## Lattice parameter b and lattice parameter c for a set of crystals of space group Pm that contain fluorine

Here are 7 crystals of space group Pm that contain fluorine with their lattice parameter b and lattice parameter c. None of these numbers were measured. They come from SevenNet-l3i5+D3(BJ) calculations run in SevenNet 0.13.0. One column needs no calculation. The mean atomic mass comes straight from the formula.

| crystal | b (Å) | c (Å) | mean atomic mass (u) |
|---|---|---|---|
| BaPbIClF2 | 4.340 | 8.6535 | 91 |
| La2Y2N3F3 | 3.733 | 7.0507 | 55 |
| La2Lu2N3F3 | 3.677 | 7.0044 | 73 |
| Ba2SrPbI2Cl2F4 | 4.334 | 8.6658 | 81 |
| BaSrIClF2 | 4.318 | 8.6771 | 71 |
| La2Sc2N3F3 | 3.614 | 6.9557 | 47 |
| La2In2N3F3 | 3.693 | 7.6918 | 61 |

Crystals with a larger lattice parameter b mostly have a larger lattice parameter c as well. The rule is not strict, though. The tendency does not hold for BaPbIClF2 and BaSrIClF2. With 4.340 Å against 4.318 Å, BaPbIClF2 has the larger lattice parameter b, but with 8.6535 Å against 8.6771 Å, its lattice parameter c is smaller. Group the crystals by whether they contain lanthanum. The 4 that do have a mean lattice parameter b of 3.679 Å. The others have 4.331 Å.